Computed density and lattice parameter a for crystals of space group I-4m2 that contain antimony

Using UPET, the density and lattice parameter a were calculated at the PET-OMat-S+D3(BJ) level for 10 crystals of space group I-4m2 that contain antimony, and the values are summarised in the following table. Mean atomic masses were computed from the chemical formulae and do not depend on the calculations.

\begin{tabular}{lrrr}
\hline
crystal & mean atomic mass (u) & density (g/cm³) & a (Å) \\
\hline
LiLaSb2O7 & 45.58 & 5.5 & 3.909 \\
Al5Sb2P3 & 47.14 & 3.3 & 4.043 \\
Al2InSbAs2 & 73.40 & 4.6 & 4.224 \\
Al6GaSb7 & 77.42 & 4.4 & 4.352 \\
Ga3SbAs2 & 80.13 & 5.4 & 4.129 \\
Ga3Sb2As & 87.94 & 5.5 & 4.235 \\
AlGa2Sb3 & 88.62 & 5.1 & 4.344 \\
Al2InSb3 & 89.01 & 4.8 & 4.439 \\
Ga3In2Sb5 & 104.76 & 5.6 & 4.445 \\
GaIn2Sb3 & 110.77 & 5.6 & 4.532 \\
\hline
\end{tabular}

At 4.532 Å, the lattice parameter a of GaIn2Sb3 is the largest in the set. The smallest value, 3.909 Å, belongs to LiLaSb2O7. Broadly speaking, the mean atomic mass follows the lattice parameter a: where one is larger, the other is usually higher. This tendency is not without exceptions. Al6GaSb7 has a larger lattice parameter a than Ga3Sb2As (4.352 Å against 4.235 Å), yet its mean atomic mass is lower (77.42 u against 87.94 u). Averaged over the 4 crystals that contain indium, the lattice parameter a is 4.410 Å. For the other crystals the mean is 4.169 Å.